The table below gives the maximum atomic spin moment and change in volume per atom of 13 point defects in crystals that contain gallium, all calculated with PBEsol in GPAW 26.7.0.

| crystal | crystal structure | defect | max. spin moment of an atom (μB) | change in volume (%) |
|---|---|---|---|---|
| AgGaS2 | I-42d | 25% Pt | 0.410 | -1.93 |
| Ga3Fe | P4_2/mnm | 8.33% Ge | 0.296 | -0.27 |
| MnGa4 | Im-3m | Zn-doped, cell of 30 atoms | 0.946 | -0.26 |
| GaCuI4 | I-4 | Ni-doped, cell of 30 atoms | 0.774 | -0.12 |
| LiGaSeS | Pmn2_1 | 12.5% As | 0.251 | -0.06 |
| GaCuSe2 | I-42d | Co-doped, cell of 32 atoms | 1.597 | -0.02 |
| Ga2CdSe4 | I-4 | Ge-doped, cell of 35 atoms | 0.115 | 0.41 |
| LiGaTe2 | I-42d | Ge-doped, cell of 40 atoms | 0.106 | 0.63 |
| Ga2CuAgSe4 | I-4 | Pd-doped, cell of 32 atoms | 0.369 | 0.80 |
| GaAgSe2 | I-42d | 6.25% Sb | 0.167 | 1.14 |
| LiGaSe2 | Pna2_1 | Sb-doped, cell of 32 atoms | 0.274 | 1.57 |
| GaF3 | R-3c | 4.17% S | 0.476 | 4.65 |
| MnGa | P4/mmm | 25% Mo, +1.5% biaxial strain in the (001) plane | 2.708 | 5.31 |

As far as this table goes, knowing the change in volume per atom of a crystal tells you little about its maximum atomic spin moment. MnGa with 25% Mo has the largest maximum atomic spin moment in the table, at 2.708 μB, and Ge-doped LiGaTe2 the smallest, at 0.106 μB.